**Computed elastic constant C11 and bulk modulus of selected crystals that contain scandium**

We calculated the elastic constant C11 and bulk modulus of 19 crystals that contain scandium with PET-MAD-S 1.6+D3(BJ), using UPET. The table shows the results. Not all of these crystals are known to be makeable, since some exist only on paper, and calculations of this kind do not settle the question.

\begin{tabular}{lrr}
\hline
crystal & C11 (GPa) & bulk modulus (GPa) \\
\hline
MgScSe2I (I-4m2) & 58 & 45.2 \\
MgScS2I (I-4m2) & 66 & 53.6 \\
ScBiTe2Se (R3m) & 81 & 38.0 \\
ScBiTeSe2 (R3m) & 85 & 38.4 \\
Sc3Ga3WO12 (R3) & 235 & 164.3 \\
ScInO3 (R32) & 309 & 182.7 \\
YSc2InN4 (R3m) & 363 & 181.7 \\
YScAlN3 (P3m1) & 367 & 192.8 \\
YSc2GaN4 (R3m) & 375 & 195.3 \\
Y2Sc3Al2N7 (R3m) & 377 & 195.0 \\
YSc2AlN4 (R3m) & 385 & 196.5 \\
YSc4N5 (I4/mmm) & 393 & 184.7 \\
YSc4N5 (I4/m) & 401 & 185.9 \\
ScGaInN3 (P3m1) & 403 & 224.0 \\
YSc2Al2N5 (R3m) & 409 & 208.1 \\
YSc2Al2N5 (R-3m) & 415 & 208.3 \\
Sc4GaN5 (I4/mmm) & 431 & 209.0 \\
ScAl2InN4 (R3m) & 460 & 234.7 \\
Sc3Al4InN8 (R-3m) & 470 & 229.2 \\
\hline
\end{tabular}

Crystals with a higher elastic constant C11 mostly have a higher bulk modulus as well. The tendency does not hold for YSc4N5 (I4/mmm) and YSc2GaN4. Although the elastic constant C11 of YSc4N5 (I4/mmm) is higher (393 GPa against 375 GPa), its bulk modulus is lower (184.7 GPa against 195.3 GPa).